Band gaps of crystals of three elements

The following table contains calculated values of the band gaps for 8 crystals of three elements. The calculations were carried out in CP2K 2026.2 with PBE. Prior to these calculations, all structures were relaxed with PBEsol. The mean atomic mass in the table is not a result of the calculations but follows from the formula.

```
crystal	structure	band gap (eV)	mean atomic mass (u)
WMoC	I-4m2	0.0	97
GaInAg6	P4/mmm	0.0	104
LuHf2B6	R-3m	0.0	66
Zr3Hf3O2	P312	0.0	105
Zn2TeS	R3m	0.3	73
Sc2InN3	P-3m1	1.0	41
PbTiO3	R3m	2.0	61
Al3Ga5N8	Cm	2.7	34
```

As a rule, the crystals with the larger band gap are those with the lower mean atomic mass. Zn2TeS and LuHf2B6 run against this tendency. Although Zn2TeS has the larger band gap (0.3 eV, compared with 0.0 eV for LuHf2B6), its mean atomic mass of 73 u is higher than the 66 u of LuHf2B6.